Films with (001) faces and their electron affinity, minimum direct gap and ionisation energy

Below are electron affinity, minimum direct gap and ionisation energy of 11 films with (001) faces, calculated with r2SCAN using the unnamed plane-wave code.

| crystal | crystal structure | film | electron affinity (eV) | minimum direct gap (eV) | ionisation energy (eV) |
|---|---|---|---|---|---|
| HfO2(001) | rutile | 4.8 Å | 1.9 | 3.068 | 4.938 |
| Mg4Zn3O7(001) | C2/m | 13.4 Å | 3.3 | 2.895 | 5.504 |
| AgCl(001) | rock salt | 5.5 Å | 4.1 | 2.790 | 6.037 |
| Ca2PN3(001) | Cmce | 5.6 Å | 1.6 | 2.615 | 4.195 |
| PbS(001) | rock salt | 5.9 Å | 2.5 | 2.121 | 4.656 |
| Bi2SO2(001) | Pnnm | 7.6 Å | 3.1 | 2.068 | 5.095 |
| Ge(001) | diamond | 7.1 Å, H-capped | 3.2 | 1.900 | 5.112 |
| Th2CeO6(001) | Immm | 5.8 Å | 2.5 | 1.761 | 4.247 |
| Si(001) | diamond | 8.2 Å, H-capped | 3.6 | 1.707 | 5.304 |
| RuS2(001) | Pa-3 | 11.2 Å | 4.1 | 1.248 | 5.176 |
| Sr2NF(001) | – | 13 Å, F at the surface | 1.3 | 1.174 | 2.495 |

The highest ionisation energy in the table belongs to AgCl(001), at 6.037 eV, and the lowest to Sr2NF(001), at 2.495 eV. Crystals with a higher ionisation energy mostly have a larger electron affinity as well. Mg4Zn3O7(001) and RuS2(001) go against this: Mg4Zn3O7(001) has the higher ionisation energy of the two (5.504 eV against 5.176 eV), yet its electron affinity is smaller, 3.3 eV against 4.1 eV.